## Crystals of space group R3m: elastic constant C12, shear modulus and maximum zone-centre phonon frequency without LO shift

For 13 crystals of space group R3m we calculated the elastic constant C12, shear modulus and maximum zone-centre phonon frequency without LO shift with MACE-MPA-0 in MACE 0.3.16, and the table collects those values.

```
crystal     C12 (GPa)  shear modulus (GPa)  max. phonon at Γ, no LO shift (cm⁻¹)
Ga4SiPb            34                 6.31                                212.85
Cd4HgS5            41                14.42                                273.48
InB4Sb4As          52                14.55                                489.04
YInS2              21                16.48                                255.48
AlIn4As3P2         47                24.96                                398.35
Zn4HgSeS4          46                26.15                                309.94
GaIn4P5            48                29.61                                336.68
Al3NiAg            78                31.74                                295.78
Ge2SnC             80                33.13                                536.28
Mg3Zn4O7           93                44.96                                572.91
HfCoSi2Ge2         84                55.40                                378.40
AlGa4N5            90                98.66                                755.45
HfTi4Nb2N7        161               134.80                                557.19
```

A crystal with a higher elastic constant C12 here usually also has a higher shear modulus, though it isn't a strict rule. If you compare InB4Sb4As with Zn4HgSeS4, it goes against the trend. InB4Sb4As has the higher elastic constant C12 (52 GPa against 46 GPa), and still its shear modulus (14.55 GPa) is lower than that of Zn4HgSeS4 (26.15 GPa). Likewise for Cd4HgS5 and YInS2: Cd4HgS5 comes with the higher elastic constant C12 (41 GPa versus 21 GPa), and still the shear modulus of Cd4HgS5 is lower than that of YInS2, 14.42 GPa as opposed to 16.48 GPa. For shear modulus, the two ends are HfTi4Nb2N7 at 134.80 GPa and Ga4SiPb at 6.31 GPa.